# Calculated band gaps of crystals of four elements

Listed below are the band gaps of 7 crystals of four elements, as calculated using B3LYP+D3(BJ) and the unnamed code. The structures entering these calculations had been optimized with PBEsol. The mean atomic mass is not a calculated quantity but follows directly from the chemical formula.

| crystal | structure | band gap (eV) | mean atomic mass (u) |
|---|---|---|---|
| Ba2HfTiO6 | Pmm2 | 4.2 | 59.70 |
| K2HfSb2S6 | P-3 | 3.0 | 62.96 |
| Y6AlInN8 | C2/m | 2.2 | 49.21 |
| NaNbSO2 | P4/mmm | 2.0 | 35.99 |
| Y6AlGaN8 | C2/m | 2.0 | 46.39 |
| Y6ScAlN8 | C2/m | 1.6 | 44.84 |
| GaInSbAs | R3m | 0.7 | 95.31 |

We find no systematic dependence of the mean atomic mass on the band gap among these crystals. The largest band gap in the table is that of Ba2HfTiO6, at 4.2 eV, whereas GaInSbAs, at 0.7 eV, has the smallest.